### Calculated density and formation energy for crystals of three elements

This table holds calculated density and formation energy for 14 crystals of three elements. The method is r2SCAN, and the program is VASP.

```
crystal	structure	density (g/cm³)	formation energy (eV/atom)
Pb5Te4Se	I4/mmm	7.98	-0.532
LuTaO4	C2/c	9.75	-3.551
IrRuO4	P-42_1m	9.34	-1.094
ZnBC	P-6m2	4.58	0.261
TaReW	Amm2	18.90	-0.186
Ga2BiSe4	P4/nnc	5.64	-0.637
TiPbS3	cubic perovskite	5.41	-0.946
Sn5Se3S2	R-3m	5.72	-0.415
AlCu2Pt	R3m	11.13	-0.448
ZrPt6Si6	P6/mmm	11.74	-0.417
YCuO3	cubic perovskite	6.32	-2.106
Ca3WO6	P2_1/c	5.13	-3.080
Cu2GeSe3	Cc	5.61	-0.300
W2Ge3C5	I-4m2	8.63	0.510
```

The formation energy ranges from −3.551 eV/atom for LuTaO4 up to 0.510 eV/atom for W2Ge3C5. Knowing the formation energy of a crystal in this table tells us little about its density. Mean formation energy: −2.458 eV/atom for the 4 crystals that contain oxygen, −0.311 eV/atom for all others. The formation energy of Sn5Se3S2 is −0.415 eV/atom, that of ZrPt6Si6 −0.417 eV/atom, close to each other. Yet the density is 5.72 g/cm³ for Sn5Se3S2 and 11.74 g/cm³ for ZrPt6Si6.